Crystals of space group I4/mmm: maximum atomic spin moment and elastic constant C33

This entry holds the maximum atomic spin moment and elastic constant C33 of 6 crystals of space group I4/mmm, as calculated with PBEsol in the unnamed plane-wave code.

```
crystal       max. spin moment of an atom (μB)  C33 (GPa)
Ba2Fe2Se2OF2                             3.289       77.6
ThMn2Ge2                                 1.883      200.5
LiNi8                                    0.592      267.1
MnCo5Ni2                                 2.452      282.4
FeCo8                                    2.585      324.1
ZrCr2N3                                  2.129      569.7
```

Elastic constant C33 and maximum atomic spin moment do not appear to be connected in any clear way here.